Below are maximum gap near the Fermi level and defect formation energy of 9 point defects in crystals that contain antimony, all computed with rVV10 using VASP.

```
crystal      crystal structure                                       defect  max. gap near the Fermi level (eV)  defect formation energy (eV)
GeBiSbTe4                 R-3m             O interstitial, cell of 43 atoms                                0.44                         -0.97
GeBi3SbTe7                P3m1             O interstitial, cell of 37 atoms                                0.40                         -0.66
PbSb4Te7                 P-3m1   Sb vacancy (site 2 of 2), cell of 35 atoms                                0.24                          1.79
SbAsSe3                   Pnma            Se interstitial, cell of 41 atoms                                0.40                          0.98
GeSb2Se4                   R3m                 Ge vacancy, cell of 27 atoms                                0.27                          1.59
GeBi2Sb2Te7               P3m1   Te vacancy (site 7 of 7), cell of 47 atoms                                0.31                          1.45
SnBiSbTe4                 R-3m                 Sn vacancy, cell of 41 atoms                                0.36                          1.34
GeSb2Te2S2                 R3m  Sb vacancy (next to 6 Te), cell of 27 atoms                                0.47                          1.18
Bi2Sb2Te5S                  Cm            Sb interstitial, cell of 31 atoms                                0.34                          2.39
```

Crystals whose defect formation energy is higher tend to have a smaller maximum gap near the Fermi level. One case against the tendency is the Sb vacancy in GeSb2Te2S2 versus the O interstitial in GeBi3SbTe7: defect formation energy 1.18 eV against -0.66 eV, but maximum gap near the Fermi level 0.47 eV against 0.40 eV, so the maximum gap near the Fermi level of the Sb vacancy in GeSb2Te2S2 is larger. Of all entries, the Sb vacancy in GeSb2Te2S2 has the largest maximum gap near the Fermi level, at 0.47 eV, and the Sb vacancy in PbSb4Te7 the smallest, at 0.24 eV. The energies given are for neutral defects and for exchange of atoms with the pure elements.